For 13 crystals of space group Cm that contain nitrogen, the effective electron mass and Poisson's ratio given here were computed with PBEsol, using VASP.

| crystal | electron mass (mₑ) | Poisson's ratio |
|---|---|---|
| AlIn3N4 | 0.066 | 0.31 |
| ScAl3N4 | 0.313 | 0.30 |
| InAlN2 | 0.161 | 0.29 |
| Al2PN | 0.247 | 0.28 |
| AlGaInN3 | 0.159 | 0.28 |
| Ga3InN4 | 0.117 | 0.28 |
| Al2GaP2N | 0.358 | 0.27 |
| GaAlN2 | 0.242 | 0.26 |
| YScIn2N4 | 0.157 | 0.26 |
| YSc2InN4 | 0.408 | 0.24 |
| Sc2AlInN4 | 0.520 | 0.24 |
| Sc3AlInN5 | 0.494 | 0.23 |
| NaLiSi4N6 | 0.468 | 0.23 |

Crystals with a larger effective electron mass tend to have a lower Poisson's ratio, though the trend is not strict. Not every pair follows it, however. For ScAl3N4 the effective electron mass is 0.313 mₑ and for YScIn2N4 it is 0.157 mₑ, so ScAl3N4 has the larger effective electron mass, but its Poisson's ratio of 0.30 is higher than the 0.26 found for YScIn2N4.